Using the unnamed code with PBEsol, we calculated the outward shift of the neighbours and gap between filled and empty levels of 9 point defects in crystals that contain hafnium. The table summarises these values.

```
crystal	crystal structure	defect	mean outward shift of neighbours (Å)	gap between filled and empty levels (eV)
ZrHf3O8	P-4m2	Zr-on-Hf antisite (site 2 of 2), cell of 48 atoms	0.009	4.30
ThHfSi2O8	I-4m2	Si vacancy (site 1 of 2), cell of 35 atoms	-0.254	2.92
HfSF2	P4/mmm	F vacancy, cell of 31 atoms	-0.051	0.45
HfSi7C8	Pm	Si-on-C antisite (site 2 of 8), cell of 32 atoms	0.242	0.44
HfSnO4	Cm	O vacancy (site 2 of 8), cell of 35 atoms	0.019	0.34
ZrHf2Te2S4	–	Zr-on-Hf antisite, sheet, cell of 36 atoms	0.020	0.34
ZrHf3Si4Se2S2	I4mm	Se-on-S antisite, cell of 48 atoms	0.039	0.00
Ba2HfTiO6	Fm-3m	Ba vacancy, cell of 39 atoms	0.072	0.00
HfSiC2	R3m	Si vacancy, cell of 27 atoms	0.446	0.00
```

For the outward shift of the neighbours, the two extremes are the Si vacancy in HfSiC2, at 0.446 Å, and the Si vacancy in ThHfSi2O8, at -0.254 Å. There is a general tendency for the gap between filled and empty levels to be smaller in crystals whose outward shift of the neighbours is larger.

Compare the Si-on-C antisite in HfSi7C8 with the Se-on-S antisite in ZrHf3Si4Se2S2. Although the outward shift of the neighbours of the Si-on-C antisite in HfSi7C8 (0.242 Å) is larger than that of the Se-on-S antisite in ZrHf3Si4Se2S2 (0.039 Å), the gap between filled and empty levels of the Si-on-C antisite in HfSi7C8 (0.44 eV) is larger than that of the Se-on-S antisite in ZrHf3Si4Se2S2 (0.00 eV). If we separate out the 4 crystals that contain oxygen, their outward shift of the neighbours averages -0.038 Å. For the rest, the average is 0.139 Å.